### Table of estimated Vickers hardness, elastic constant C11 and lattice parameter c for crystals with the wurtzite structure

This section reports the estimated Vickers hardness, elastic constant C11 and lattice parameter c of 6 crystals with the wurtzite structure. The values were calculated with tblite, using GFN1-xTB.

```json
[
  {"crystal": "AlAs", "estimated Vickers hardness (GPa)": 4.1, "C11 (GPa)": 106, "c (Å)": 6.4945},
  {"crystal": "AlP", "estimated Vickers hardness (GPa)": 5.6, "C11 (GPa)": 122, "c (Å)": 6.4447},
  {"crystal": "SiGe", "estimated Vickers hardness (GPa)": 5.8, "C11 (GPa)": 133, "c (Å)": 6.6475},
  {"crystal": "GeC", "estimated Vickers hardness (GPa)": 16.5, "C11 (GPa)": 317, "c (Å)": 5.3957},
  {"crystal": "BP", "estimated Vickers hardness (GPa)": 20.7, "C11 (GPa)": 361, "c (Å)": 5.3362},
  {"crystal": "BN", "estimated Vickers hardness (GPa)": 54.5, "C11 (GPa)": 905, "c (Å)": 4.2079}
]
```

When sorted by estimated Vickers hardness, the crystals appear in exactly the same order as when sorted by elastic constant C11. Of the crystals listed, BN has the highest estimated Vickers hardness, 54.5 GPa, and AlAs has the lowest estimated Vickers hardness, 4.1 GPa.